Table: minimum direct gaps for crystals of space group R3m

We calculate minimum direct gaps for 10 crystals of space group R3m with HSEsol, using VASP 6.6.1, and list them below. The crystal structures come from an earlier relaxation with r2SCAN+D3(BJ). The atomic mass column needs no calculation. Each value derives from the formula.

| crystal | mean atomic mass (u) | minimum direct gap (eV) |
|---|---|---|
| WS2 | 83 | 2.310 |
| Al2TeSe | 65 | 1.981 |
| Ga2TeSe | 87 | 1.088 |
| InSe | 97 | 1.021 |
| InSbSe3 | 95 | 0.883 |
| In2TeSe | 109 | 0.672 |
| InSbTe2S | 105 | 0.553 |
| BiSbSe3 | 114 | 0.479 |
| GaTlTeSe | 120 | 0.417 |
| BiSb3Te3Se3 | 119 | 0.221 |

Crystals with a higher mean atomic mass tend to have a smaller minimum direct gap. Not every pair follows the rule. The mean atomic mass of WS2 is higher than that of Al2TeSe, 83 u against 65 u, yet its minimum direct gap, 2.310 eV, is larger than that of Al2TeSe, 1.981 eV. Replacing one element by the next one down its group lowers the minimum direct gap each time: Al2TeSe 1.981 eV, Ga2TeSe 1.088 eV, In2TeSe 0.672 eV.

These calculations do not show whether all of these crystals can be made. Some exist only on paper.